## Results for crystals that contain platinum: mean nearest-neighbour distance and minimum optical phonon frequency

In this table you will find 10 crystals that contain platinum. I computed their mean nearest-neighbour distance and minimum optical phonon frequency with MACE-MPA-0, running MACE. The column with the mean atomic mass needs no calculation, since the formula already fixes it.

```
crystal             mean nearest-neighbour distance (Å)  mean atomic mass (u)  min. optical phonon at Γ (cm⁻¹)
SrPt2PbO6 (P-6m2)                                2.1943                  78.1                          −144.18
PdPt3Ir2Si3 (Amm2)                               2.3956                 128.9                            37.33
PdPt3SiGe3 (Pm)                                  2.4858                 117.2                            41.01
Pd2Pt2SiGe3 (Pm)                                 2.4879                 106.1                            53.13
TiCo2Pt2Ge (P-6m2)                               2.4962                 104.8                           −47.88
Al6CuPt2 (I4/mmm)                                2.5402                  68.4                            82.71
Fe5Pt2Ru (Cmmm)                                  2.6246                  96.3                            81.60
Co2Pd5Pt (Pm)                                    2.6382                 105.6                            75.77
FeCo2Pt3 (Pmmm)                                  2.6675                 126.5                            41.73
Fe2PdPt (Pmmm)                                   2.6931                 103.3                            92.90
```

I find the largest mean nearest-neighbour distance for Fe2PdPt, at 2.6931 Å, and the smallest for SrPt2PbO6, at 2.1943 Å. If I compare two crystals from the table, the one with the larger mean nearest-neighbour distance more often than not has the higher minimum optical phonon frequency.

Not every pair fits. For FeCo2Pt3 and Al6CuPt2 the mean nearest-neighbour distance is 2.6675 Å and 2.5402 Å, the minimum optical phonon frequency 41.73 cm⁻¹ and 82.71 cm⁻¹, so FeCo2Pt3 has the lower minimum optical phonon frequency in spite of its larger mean nearest-neighbour distance. I would single out Pd2Pt2SiGe3 and TiCo2Pt2Ge: close in mean nearest-neighbour distance (2.4879 Å, 2.4962 Å), clearly apart in minimum optical phonon frequency (53.13 cm⁻¹, −47.88 cm⁻¹).

I follow the usual convention here and print imaginary phonon frequencies with a minus sign. Whenever one appears, the structure in this form is not stable.